### Effective electron mass, effective hole mass and minimum direct gap of crystals of three elements

This table contains 11 crystals of three elements together with their effective electron mass, effective hole mass and minimum direct gap, each calculated with r2SCAN+rVV10 as implemented in VASP. Prior to these calculations, the crystal structures were relaxed with PBE.

| crystal | structure | electron mass (mₑ) | hole mass (mₑ) | minimum direct gap (eV) |
|---|---|---|---|---|
| ScInSe3 | Cm | 0.2 | 0.5 | 0.912 |
| YIn4N5 | I4/m | 0.1 | 0.6 | 1.036 |
| B2PN | P3m1 | 0.4 | 0.3 | 1.057 |
| Al4Ga3As7 | R3m | 0.1 | 0.2 | 1.213 |
| CdPbTe2 | P3m1 | 0.3 | 0.5 | 1.557 |
| TiSi3C4 | P3m1 | 0.9 | 0.7 | 1.600 |
| Sc2In3N5 | R-3m | 0.2 | 0.4 | 1.838 |
| AlGa4P5 | R3m | 0.4 | 0.2 | 2.063 |
| YAl4N5 | I4/m | 0.4 | 0.5 | 3.326 |
| CdCO3 | R-3c | 0.6 | 1.8 | 4.091 |
| ScTaO4 | P2_1/c | 1.4 | 1.4 | 4.144 |

With some exceptions, the crystals with a larger minimum direct gap are also those with a larger effective electron mass. Although the minimum direct gap of Sc2In3N5 (1.838 eV) is larger than that of B2PN (1.057 eV), the effective electron mass of Sc2In3N5 (0.2 mₑ) is smaller than that of B2PN (0.4 mₑ). The largest minimum direct gap in the table is found for ScTaO4, with 4.144 eV. The smallest minimum direct gap is that of ScInSe3, with 0.912 eV. The 3 crystals that contain indium have a mean minimum direct gap of 1.262 eV, compared with 2.381 eV for the others. Although the minimum direct gap of CdCO3 (4.091 eV) is close to that of ScTaO4 (4.144 eV), their effective electron mass differs markedly: 0.6 mₑ against 1.4 mₑ.